Crystals of four elements: density and mean nearest-neighbour distance

The table lists the density and mean nearest-neighbour distance of 9 crystals of four elements. All values were calculated with r2SCAN in the unnamed code.

<table>
<tr><th>crystal</th><th>structure</th><th>density (g/cm³)</th><th>mean nearest-neighbour distance (Å)</th></tr>
<tr><td>Ba2SrPt3Sb3</td><td>R32</td><td>8.36</td><td>2.93</td></tr>
<tr><td>Y3Mg3Ag2Hg</td><td>Amm2</td><td>5.90</td><td>2.92</td></tr>
<tr><td>Al8Fe4Co3Ni</td><td>Pm-3m</td><td>6.15</td><td>2.44</td></tr>
<tr><td>GaCdAsS</td><td>R3m</td><td>5.02</td><td>2.42</td></tr>
<tr><td>AlSbAsN</td><td>P3m1</td><td>4.74</td><td>2.17</td></tr>
<tr><td>SrHf2PbO6</td><td>Amm2</td><td>8.76</td><td>2.13</td></tr>
<tr><td>Ca3ZnCu2O6</td><td>P2/m</td><td>4.79</td><td>2.06</td></tr>
<tr><td>TiMoSiC3</td><td>P3m1</td><td>4.76</td><td>1.95</td></tr>
<tr><td>KSi2BO6</td><td>P2_12_12_1</td><td>2.74</td><td>1.65</td></tr>
</table>

- In most pairs of crystals, the one with the higher density also had the larger mean nearest-neighbour distance.
- An example that did not follow was SrHf2PbO6 against Y3Mg3Ag2Hg. The density was 8.76 g/cm³ for SrHf2PbO6 and 5.90 g/cm³ for Y3Mg3Ag2Hg, yet the mean nearest-neighbour distance of SrHf2PbO6 (2.13 Å) was smaller than that of Y3Mg3Ag2Hg (2.92 Å).
- The largest mean nearest-neighbour distance in the table belonged to Ba2SrPt3Sb3 (2.93 Å), the smallest to KSi2BO6 (1.65 Å).